Here are the calculated density, mean nearest-neighbour distance and formation energy for 7 crystals that contain oxygen, obtained with MACE-MPA-0 in MACE 0.3.16. Unlike the other columns, the mean atomic mass follows directly from the formula.

```
crystal,density (g/cm³),mean atomic mass (u),mean nearest-neighbour distance (Å),formation energy (eV/atom)
BaCuO2 (Cmmm),6.0,58.22,2.18,-1.673
Sr2HfTiO6 (Fm-3m),6.3,49.76,2.16,-3.404
AlIn2Cu3O6 (C2/m),5.8,45.27,1.93,-1.556
SiGeSn6O16 (Immm),6.4,44.54,1.96,-1.891
Sc2Sn2O7 (Fd-3m),5.5,39.94,2.10,-2.555
TiGe3O8 (Cmmm),5.5,32.81,1.91,-2.115
Mg2AlInP2O10 (P2_1),3.1,25.77,1.68,-2.612
```

BaCuO2 has the largest mean nearest-neighbour distance in the table (2.18 Å). The smallest mean nearest-neighbour distance belongs to Mg2AlInP2O10 (1.68 Å). There is a tendency for the mean nearest-neighbour distance to be larger in crystals whose mean atomic mass is higher. Compare AlIn2Cu3O6 with Sc2Sn2O7: mean atomic mass 45.27 u against 39.94 u, mean nearest-neighbour distance 1.93 Å against 2.10 Å. The mean atomic mass of AlIn2Cu3O6 is higher, and still its mean nearest-neighbour distance is smaller.